### The minimum direct gap and mean nearest-neighbour distance of sheets that contain boron

The table lists the minimum direct gap and mean nearest-neighbour distance of 6 sheets that contain boron. All values were calculated with r2SCAN+D3(BJ) in VASP.

```json
[
  {"crystal": "BN", "form": "single layer", "minimum direct gap (eV)": 5.43, "mean nearest-neighbour distance (Å)": 1.444},
  {"crystal": "BP", "form": "single layer", "minimum direct gap (eV)": 1.10, "mean nearest-neighbour distance (Å)": 1.846},
  {"crystal": "BAs", "form": "single layer", "minimum direct gap (eV)": 0.98, "mean nearest-neighbour distance (Å)": 1.943},
  {"crystal": "B4PN3", "form": "3 layers", "minimum direct gap (eV)": 3.44, "mean nearest-neighbour distance (Å)": 1.509},
  {"crystal": "BSb", "form": "single layer", "minimum direct gap (eV)": 0.45, "mean nearest-neighbour distance (Å)": 2.146},
  {"crystal": "B2AsN", "form": "single layer", "minimum direct gap (eV)": 1.54, "mean nearest-neighbour distance (Å)": 1.593}
]
```

Ranking by mean nearest-neighbour distance gives exactly the reverse of the ranking by minimum direct gap.